Calculations with PW91 in SIESTA yield the lattice parameter b, density and lattice parameter a of 8 crystals of space group P2/m that contain nitrogen, which the table collects. As a rule, PW91 overestimates volumes slightly, which makes the calculated densities slightly too low. Some of these crystals exist only on paper, and calculations of this kind do not reveal which of them can be made.

```
crystal	b (Å)	density (g/cm³)	a (Å)
Zr2TiN3	3.1877	6.6	5.520
TiNb2N3	3.0946	7.3	5.372
HfTi2NbN4	3.0944	8.3	5.362
ZrHfCN	3.2782	9.8	5.680
TiTa2NbN4	3.1007	11.0	5.360
Hf2TiN3	3.1684	11.0	5.483
ZrTa2NbN4	3.1578	11.2	5.463
HfTa2NbN4	3.1496	12.9	5.458
```

Crystals with a larger lattice parameter b tend to have a larger lattice parameter a as well, though not without exception. TiTa2NbN4 and TiNb2N3 go against this tendency: TiTa2NbN4 has the larger lattice parameter b of the two (3.1007 Å against 3.0946 Å), yet its lattice parameter a, 5.360 Å, is smaller than that of TiNb2N3, 5.372 Å. The series TiTa2NbN4 3.1007 Å, ZrTa2NbN4 3.1578 Å, HfTa2NbN4 3.1496 Å replaces one element by the next one down its group, yet the lattice parameter b rises at some steps and falls at others. No crystal here exceeds ZrHfCN in lattice parameter b, and none falls below HfTi2NbN4.